Selected crystals of space group R32: calculated formation energy, minimum optical phonon frequency and elastic constant C12

For each of 17 crystals of space group R32, the table gives the formation energy, minimum optical phonon frequency and elastic constant C12 as calculated with PBEsol in the unnamed code.

| crystal | formation energy (eV/atom) | min. optical phonon at Γ (cm⁻¹) | C12 (GPa) |
|---|---|---|---|
| IrRu5 | -0.04 | 161 | 211.2 |
| Nb3P2C | -0.62 | 160 | 158.9 |
| AlInO3 | -2.28 | 149 | 170.1 |
| GaInO3 | -1.74 | 129 | 166.8 |
| W3P2C | -0.22 | 125 | 188.5 |
| Pd3Se2 | -0.30 | 121 | 108.9 |
| Ni5Sn | -0.09 | 116 | 169.2 |
| W5Mo3 | 0.09 | 107 | 202.0 |
| Al2Ru3Mo3 | -0.17 | 98 | 180.6 |
| Ti3Al2Mo3 | -0.27 | 98 | 134.5 |
| Al3S2 | -0.10 | 97 | 66.6 |
| CrBiO3 | -1.43 | 80 | 154.2 |
| CdSnO3 | -1.46 | 80 | 150.2 |
| Nb3Al2W3 | -0.12 | 77 | 137.9 |
| Ta3Al2W3 | -0.11 | 70 | 145.8 |
| GaInS3 | -0.57 | 66 | 79.1 |
| GaInSe3 | -0.43 | 46 | 65.6 |

Of the crystals listed, IrRu5 has the highest minimum optical phonon frequency (161 cm⁻¹) and GaInSe3 the lowest (46 cm⁻¹). Crystals with a higher minimum optical phonon frequency tend to have a higher elastic constant C12. A deviation: Nb3P2C has minimum optical phonon frequency 160 cm⁻¹ and elastic constant C12 158.9 GPa, while W5Mo3 has minimum optical phonon frequency 107 cm⁻¹ and elastic constant C12 202.0 GPa. Although the minimum optical phonon frequency of Nb3P2C is higher, its elastic constant C12 is lower. Similar minimum optical phonon frequency does not imply similar elastic constant C12: Al2Ru3Mo3 and Al3S2 have values of minimum optical phonon frequency of 98 cm⁻¹ and 97 cm⁻¹, yet values of elastic constant C12 of 180.6 GPa and 66.6 GPa.